## Crystals that contain phosphorus: density and mean nearest-neighbour distance

For 7 crystals that contain phosphorus I ran PBEsol calculations in VASP. The table shows the resulting density and mean nearest-neighbour distance. The mean atomic mass isn't a calculated result. It follows directly from the formula.

```
crystal              density (g/cm³)  mean atomic mass (u)  mean nearest-neighbour distance (Å)
ZnGaPS (R3m)                   4.171                  49.5                                 2.33
Ga5AsP4 (Cm)                   4.421                  54.7                                 2.36
Al3Ga6In2SbP12 (C2)            3.920                  50.9                                 2.38
Ga8As5P3 (Amm2)                4.914                  64.1                                 2.39
AlGaIn2P4 (P-42m)              4.118                  56.3                                 2.42
SbAs2P (Pm)                    5.545                  75.6                                 2.49
HfNbP2 (P6_3mc)                8.295                  83.3                                 2.51
```

I get the highest density for HfNbP2, 8.295 g/cm³, and the lowest density for Al3Ga6In2SbP12, 3.920 g/cm³. As a rough trend, the entries with a higher mean atomic mass also have a higher density.

I'd point to Al3Ga6In2SbP12 and ZnGaPS as one exception. The mean atomic mass is 50.9 u for Al3Ga6In2SbP12 and 49.5 u for ZnGaPS, while the density is 3.920 g/cm³ for Al3Ga6In2SbP12 and 4.171 g/cm³ for ZnGaPS, so the density of Al3Ga6In2SbP12 is lower despite its higher mean atomic mass. The heavier atoms would make Al3Ga6In2SbP12 denser than ZnGaPS, but the extra room reverses that: 21.57 Å³ per atom for Al3Ga6In2SbP12, against 19.72 Å³ for ZnGaPS.